# Band gap and effective electron mass of crystals that contain bismuth

Using CP2K with PBE+D3, the band gap and effective electron mass were calculated for 15 crystals that contain bismuth. The table shows the results.

```
crystal              band gap (eV)  electron mass (mₑ)
BiSbSe2Br2 (P2_1/m)            1.2                0.33
Bi4Sb4Te5SeS6 (Pm)             0.6                0.18
Bi3SbTe3SeS2 (Cm)              0.5                0.15
SrBiSbO6 (P312)                1.4                0.41
BiBr3 (P-31m)                  2.5                0.49
Mg3Bi2S2Cl8 (C2/m)             1.8                0.95
LiBiO3 (R-3)                   1.0                0.33
Bi4S3O3 (C2)                   0.5                0.25
BiSCl (Pnma)                   1.7                0.45
BiSbSe2Cl2 (P2_1/m)            1.4                0.32
Bi4TeSe2S3 (Cm)                0.5                0.18
NaBiSe2 (Fd-3m)                1.4                0.24
Bi2Sb2TeSe2S3 (Pm)             0.5                0.20
ZnCdBi4S8 (I-4)                1.1                0.36
BiPF10 (P-1)                   1.8                1.73
```

A larger effective electron mass mostly goes with a larger band gap in this table. LiBiO3 goes against this tendency. Its effective electron mass is larger than that of NaBiSe2 (0.33 mₑ against 0.24 mₑ), yet its band gap, 1.0 eV, is smaller than the 1.4 eV of NaBiSe2. A mean effective electron mass of 0.23 mₑ is found for the 7 crystals that contain selenium, and one of 0.62 mₑ for the others. Of all the crystals listed, BiPF10 has the largest effective electron mass (1.73 mₑ) and Bi3SbTe3SeS2 the smallest (0.15 mₑ).

Keep in mind that some of these crystals exist only on paper. Whether each of them can be made is not something these calculations tell us.